**Elastic constant C11 and minimum optical phonon frequency of crystals of two elements**

The data set contains 9 crystals of two elements. For each, the elastic constant C11 and minimum optical phonon frequency were calculated with PET-OMat-S, using UPET.

```
crystal,structure,C11 (GPa),min. optical phonon at Γ (cm⁻¹)
TiW4,R-3m,367,152.4
Co3Ni2,P-3m1,301,44.9
Ta3Si5,P4/mmm,80,-64.4
LaCu2,P6/mmm,104,116.9
Ta4W3,R3m,240,13.4
TiO2,rutile,262,-119.7
Co3Rh,Cu3Au type,182,125.5
HfAg3,Cu3Au type,111,66.5
TiH2,I4/mmm,208,1065.1
```

In this table, the minimum optical phonon frequency and the elastic constant C11 show no clear relation. Averaged over the 3 crystals that contain titanium, the minimum optical phonon frequency is 365.9 cm⁻¹, while the remaining crystals average 50.5 cm⁻¹.

A negative value in the phonon frequency column represents an imaginary frequency. Its presence shows that the structure is not stable in this form.